# Computed minimum optical phonon frequency, formation energy and band gap across crystals that contain gallium

We calculated the minimum optical phonon frequency, formation energy and band gap for 13 crystals that contain gallium using r2SCAN+D3(BJ) in the unnamed plane-wave code, and the results are gathered in the table.

```
crystal,structure,min. optical phonon at Γ (cm⁻¹),formation energy (eV/atom),band gap (eV)
GaSe,R3m,59.5,-0.68,1.464
Ga3InSe4,P3m1,18.4,-0.66,1.158
GaInSe2,R3m,48.9,-0.65,0.908
Al3Ga2InP6,P31m,87.8,-0.59,1.860
MgGa2Se4,R-3m,35.9,-0.92,0.826
YSc2GaN4,I4/mmm,-168.4,-1.59,0.886
Ga2TeSe,P-6m2,18.2,-0.52,0.632
Sc3ZnGaCdO8,R3m,114.5,-2.85,3.327
ScGaAu2S4,P-3m1,20.4,-1.00,1.190
GaInCu2O4,P-3m1,43.1,-1.37,0.841
ScGaIn2O6,R3,141.5,-2.40,3.131
GaInSeS2,Cmc2_1,39.5,-0.83,1.956
AlGaInAs3,Imm2,61.3,-0.45,1.057
```

At 141.5 cm⁻¹, ScGaIn2O6 tops the table in minimum optical phonon frequency, while YSc2GaN4 sits at the bottom with -168.4 cm⁻¹. There is a general tendency for a higher minimum optical phonon frequency to go with a larger band gap. Do not expect it to hold for every pair. GaInCu2O4 runs against this trend. Its minimum optical phonon frequency is higher than that of Ga3InSe4 (43.1 cm⁻¹ against 18.4 cm⁻¹), yet its band gap is smaller (0.841 eV against 1.158 eV). If you separate out the 3 crystals that contain oxygen, their mean minimum optical phonon frequency comes to 99.7 cm⁻¹. The remaining crystals have a mean of 22.1 cm⁻¹. Negative values in this phonon table are how imaginary frequencies are listed. If one appears, the crystal is not stable in the structure given here.